### Lattice parameters a of crystals of space group P6_3/mmc that contain sulfur

For 6 crystals of space group P6_3/mmc that contain sulfur, we calculated the lattice parameters a with LDA in Quantum ESPRESSO 7.5, and the results are gathered in the table below. Unlike the other columns, the mean atomic mass needs no calculation of the crystal. The formula fixes it.

| crystal | a (Å) | mean atomic mass (u) |
|---|---|---|
| MoS2 | 3.121 | 53.4 |
| WS2 | 3.128 | 82.7 |
| NbS2 | 3.280 | 52.3 |
| GeS2 | 3.401 | 45.6 |
| PdS2 | 3.797 | 56.8 |
| NbS | 4.114 | 62.5 |

Knowing the lattice parameter a of a crystal here tells us little about its mean atomic mass. The lattice parameter a of MoS2 (3.121 Å) is close to that of WS2 (3.128 Å). Their mean atomic mass, however, is quite different, 53.4 u for MoS2 and 82.7 u for WS2.